### Formation energy and minimum optical phonon frequency in a set of crystals that contain selenium

Below are the formation energy and minimum optical phonon frequency of 10 crystals that contain selenium. They were calculated with PBEsol. The program was GPAW.

```
crystal,formation energy (eV/atom),min. optical phonon at Γ (cm⁻¹)
GaInSe3 (P6_3/mmc),-0.374,-118
Au2GeSe3 (Cm),-0.005,-76
CdSe3C (R-3c),0.269,-55
ZrHfSe4 (P-4m2),-1.071,-46
GaIn3Se4 (I-42m),-0.439,-33
Zn4Hg2Te3Se3 (P3m1),-0.384,19
Zn3Te2Se (I-4m2),-0.470,51
Na2CdSnSe4 (C2/m),-0.704,59
Zn2Be2SeS3 (P3m1),-0.861,60
Sc2Se3 (P-3m1),-1.664,63
```

- Among these crystals, the formation energy is highest for CdSe3C (0.269 eV/atom). It is lowest for Sc2Se3 (-1.664 eV/atom).
- As a rule, a higher minimum optical phonon frequency goes with a lower formation energy in this table.
- Compare Zn3Te2Se with ZrHfSe4. The minimum optical phonon frequency is higher for Zn3Te2Se (51 cm⁻¹ against -46 cm⁻¹). The formation energy is higher for Zn3Te2Se (-0.470 eV/atom against -1.071 eV/atom). This runs against the tendency.
- The comparison of CdSe3C with GaInSe3 also runs against the tendency. The minimum optical phonon frequency is -55 cm⁻¹ for CdSe3C and -118 cm⁻¹ for GaInSe3, so it is higher for CdSe3C. The formation energy is 0.269 eV/atom for CdSe3C and -0.374 eV/atom for GaInSe3, so it is higher for CdSe3C.

In the table, a negative phonon frequency stands for an imaginary frequency. An imaginary frequency means that the structure is not stable in this form. A calculated result does not prove that a crystal can be made. Some of these crystals exist only on paper.